Below are 6 crystals that contain tellurium. Their net spin moment per atom and volume per atom come from calculations with PBE+D3(BJ), run in VASP. The mean atomic mass is not a calculated result. It follows directly from the formula of each crystal.

```
crystal      structure  net moment per atom (μB)  mean atomic mass (u)  volume per atom (Å³)
Fe2TeSe         P4/nmm                     0.925                  79.6                  18.8
Ce2TeO2         I4/mmm                     0.399                  88.0                  20.3
VPt2Te6           C2/m                     0.223                 134.1                  24.6
VMoTeSe3          P3m1                     0.141                  85.2                  20.5
ReSnTe2S2        P-6m2                     0.058                 104.0                  22.8
TiPt4Te5Se5       P3m1                     0.018                 124.1                  22.5
```

For the volume per atom, the two ends of the range are VPt2Te6 and Fe2TeSe. VPt2Te6 sits at the top with 24.6 Å³, and Fe2TeSe sits at the bottom with 18.8 Å³. Sorting the rows by volume per atom reveals a pattern. Crystals whose volume per atom is larger tend to have a mean atomic mass that is higher, though not in every case. Not every pair fits. Compare VMoTeSe3 (volume per atom 20.5 Å³, mean atomic mass 85.2 u) with Ce2TeO2 (volume per atom 20.3 Å³, mean atomic mass 88.0 u). The volume per atom is larger for VMoTeSe3, and yet the mean atomic mass is lower. The 3 crystals that contain selenium have a mean volume per atom of 20.6 Å³. For the rest, the mean is 22.6 Å³.